Point defects in crystals that contain strontium: calculated maximum atomic spin moment and maximum gap near the Fermi level

The following table summarizes the maximum atomic spin moment and maximum gap near the Fermi level of 6 point defects in crystals that contain strontium, as calculated with SIESTA at the PBE level. The structures used here were obtained from a preceding relaxation with PBEsol.

\begin{tabular}{lrrrr}
\hline
crystal & crystal structure & defect & max. spin moment of an atom (μB) & max. gap near the Fermi level (eV) \\
\hline
Sr2LaRuO6 & R-3 & La-on-Sr antisite, cell of 30 atoms & 1.8 & 1.60 \\
SrTiO3 & cubic perovskite & Ti-on-Sr antisite, cell of 40 atoms & 1.6 & 1.70 \\
SrLiTiH6 & F-43m & Sr vacancy, cell of 35 atoms & 0.4 & 1.54 \\
Sr5CdO6 & Pmmm & Sr vacancy (site 1 of 3), cell of 23 atoms & 0.3 & 2.34 \\
SrHfC3N6 & R3 & Sc-doped, cell of 44 atoms & 0.2 & 3.13 \\
BaSr3F8 & Pm-3m & Cs-doped, cell of 24 atoms & 0.1 & 6.75 \\
\hline
\end{tabular}

The maximum gap near the Fermi level ranges from 1.54 eV for the Sr vacancy in SrLiTiH6 to 6.75 eV for Cs-doped BaSr3F8. Crystals with a larger maximum atomic spin moment tend to have a smaller maximum gap near the Fermi level.

This tendency does not hold for the La-on-Sr antisite in Sr2LaRuO6 and the Sr vacancy in SrLiTiH6. Although the La-on-Sr antisite in Sr2LaRuO6 has the larger maximum atomic spin moment of the two (1.8 μB against 0.4 μB), its maximum gap near the Fermi level, 1.60 eV, is larger than that of the Sr vacancy in SrLiTiH6, 1.54 eV. When the crystals are grouped, the 3 that contain oxygen show a mean maximum gap near the Fermi level of 1.88 eV, while the remainder show 3.81 eV.